The ionisation energy and band gap of films that contain selenium from calculation

Calculations with AM05 in SIESTA 5.4.2 gave the ionisation energy and band gap for 7 films that contain selenium, which are tabulated below. Structural relaxation had been performed beforehand with PBEsol.

```json
[
  {"crystal": "SnPb2TeSe2(010)", "crystal structure": "Imm2", "film": "6.2 Å", "ionisation energy (eV)": 4.197, "band gap (eV)": 0.98},
  {"crystal": "Sn2SeS(110)", "crystal structure": "–", "film": "8 Å, S at the surface", "ionisation energy (eV)": 4.420, "band gap (eV)": 0.72},
  {"crystal": "Ge2SnSe3(11-20)", "crystal structure": "P3m1", "film": "8.0 Å", "ionisation energy (eV)": 4.705, "band gap (eV)": 0.77},
  {"crystal": "BaAg2SnSe4(010)", "crystal structure": "I222", "film": "7.4 Å", "ionisation energy (eV)": 5.191, "band gap (eV)": 1.47},
  {"crystal": "Cd3Te2Se(100)", "crystal structure": "I-4m2", "film": "4.5 Å", "ionisation energy (eV)": 5.290, "band gap (eV)": 2.11},
  {"crystal": "Zn5Te2Se2S(11-20)", "crystal structure": "R3m", "film": "6.1 Å", "ionisation energy (eV)": 5.373, "band gap (eV)": 2.06},
  {"crystal": "BiSeCl(001)", "crystal structure": "Pnma", "film": "11.2 Å", "ionisation energy (eV)": 5.840, "band gap (eV)": 1.72}
]
```

Of the crystals listed, Cd3Te2Se(100) had the largest band gap (2.11 eV) and Sn2SeS(110) the smallest (0.72 eV). A higher ionisation energy was, as a rule, accompanied by a larger band gap. Against this tendency, the ionisation energy of BiSeCl(001) (5.840 eV) exceeded that of Cd3Te2Se(100) (5.290 eV), while the band gap of BiSeCl(001), at 1.72 eV, was smaller than that of Cd3Te2Se(100), at 2.11 eV. A mean band gap of 0.98 eV was found for the 4 crystals that contain tin, and one of 1.96 eV for the rest.